Crystals that contain nitrogen: mean nearest-neighbour distance and density of states near the Fermi level

For 6 crystals that contain nitrogen, the mean nearest-neighbour distance and density of states near the Fermi level were calculated at the N12 level using VASP. The results are collected in the following table. Note on the columns: the mean atomic mass is obtained from the formula, not from the calculations.

| crystal | mean nearest-neighbour distance (Å) | DOS within 0.2 eV of the Fermi level (states/eV per atom) | mean atomic mass (u) |
|---|---|---|---|
| ZrWMoN3 (Imm2) | 1.989 | 0.512 | 68.8 |
| ZrVMoN3 (Imm2) | 1.955 | 0.641 | 46.7 |
| TaMo3N4 (P-3m1) | 2.151 | 0.373 | 65.6 |
| ZrCrMoN3 (Imm2) | 1.940 | 0.620 | 46.9 |
| VMo3N4 (P-3m1) | 2.117 | 0.426 | 49.4 |
| WMo3N4 (P-3m1) | 2.145 | 0.372 | 66.0 |

In general, the larger the mean nearest-neighbour distance, the lower the density of states near the Fermi level, although the trend is not strict. Compare ZrVMoN3 and ZrCrMoN3: the mean nearest-neighbour distance is 1.955 Å for ZrVMoN3 and 1.940 Å for ZrCrMoN3, so ZrVMoN3 has the larger mean nearest-neighbour distance. Its density of states near the Fermi level, however, is higher: 0.641 states/eV per atom against 0.620 states/eV per atom. The density of states near the Fermi level ranges from 0.372 states/eV per atom for WMo3N4 to 0.641 states/eV per atom for ZrVMoN3. The mean density of states near the Fermi level is 0.591 states/eV per atom over the 3 crystals that contain zirconium and 0.390 states/eV per atom over the rest.

These results say nothing about whether each crystal can be made, and some of the crystals are known only from calculations.